### Crystals of space group I4mm, computed effective electron mass, mean nearest-neighbour distance, density and band gap

For 7 crystals of space group I4mm, effective electron mass, mean nearest-neighbour distance, density and band gap were computed. The method was r2SCAN+rVV10, and the program was VASP. The table shows the results.

```
crystal,electron mass (mₑ),mean nearest-neighbour distance (Å),density (g/cm³),band gap (eV)
YScGaN3,0.21,2.139,5.58,1.0
SnPb3O4,0.31,2.234,8.78,1.0
SrPb3O4,0.43,2.330,8.39,2.2
ZrWO5,0.47,1.871,4.31,1.8
HfWO5,0.48,1.865,5.49,1.9
Sr3PbO4,0.70,2.374,6.52,2.6
WSnO5,1.32,1.858,4.90,2.6
```

WSnO5 has the largest effective electron mass in the table, 1.32 mₑ. The smallest effective electron mass belongs to YScGaN3, with 0.21 mₑ. Sorted by band gap, the crystals show a mostly rising effective electron mass. A crystal with a larger band gap usually has a larger effective electron mass. Compare SrPb3O4 and ZrWO5. For SrPb3O4, the band gap is 2.2 eV, for ZrWO5 it is 1.8 eV. So the band gap of SrPb3O4 is larger. But the effective electron mass of SrPb3O4, 0.43 mₑ, is smaller than that of ZrWO5, 0.47 mₑ. The mean effective electron mass is 0.76 mₑ for the 3 crystals that contain tungsten. It is 0.41 mₑ for the rest.